## Table of elastic constant C13, elastic constant C11, transverse speed of sound and volume per atom for crystals that contain strontium

The elastic constant C13, elastic constant C11, transverse speed of sound and volume per atom of 14 crystals that contain strontium were calculated with PET-OMAD-S, using UPET, and are given in the table.

\begin{tabular}{lrrrrr}
\hline
crystal & structure & C13 (GPa) & C11 (GPa) & transverse speed of sound (km/s) & volume per atom (Å³) \\
\hline
SrCo2Si2 & I4/mmm & 56.8 & 210 & 3.6 & 15.9 \\
BaSrHf2O6 & P4/mmm & 76.8 & 338 & 3.5 & 14.0 \\
SrAlGeH & P3m1 & 22.8 & 131 & 3.0 & 18.7 \\
SrP & P-62m & 27.4 & 76 & 2.8 & 27.5 \\
SrGa2Ir3 & P6/mmm & 128.4 & 248 & 2.5 & 17.4 \\
SrPd5 & P6/mmm & 95.7 & 179 & 2.4 & 18.1 \\
SrSi2Sn2 & P-3m1 & 24.2 & 82 & 2.3 & 25.6 \\
Sr2H2BrCl & P4mm & 28.4 & 73 & 2.3 & 19.9 \\
SrZn3Cu2 & P6/mmm & 61.3 & 106 & 2.3 & 16.7 \\
SrAs & P-62m & 26.9 & 70 & 2.2 & 29.9 \\
SrGa2Ag3 & P6/mmm & 52.4 & 94 & 1.9 & 20.1 \\
SrPdTe & I4\_1md & 47.3 & 88 & 1.8 & 26.5 \\
SrAgGe3 & I4mm & 48.9 & 82 & 1.8 & 21.4 \\
SrPb2 & CdI2 type & 15.9 & 56 & 1.2 & 33.8 \\
\hline
\end{tabular}

Transverse speed of sound is highest for SrCo2Si2 (3.6 km/s) and lowest for SrPb2 (1.2 km/s). A higher transverse speed of sound generally goes with a smaller volume per atom here, though not in every case. Compare SrP and Sr2H2BrCl. SrP has a higher transverse speed of sound (2.8 km/s vs 2.3 km/s), but its volume per atom is larger: 27.5 Å³ vs 19.9 Å³.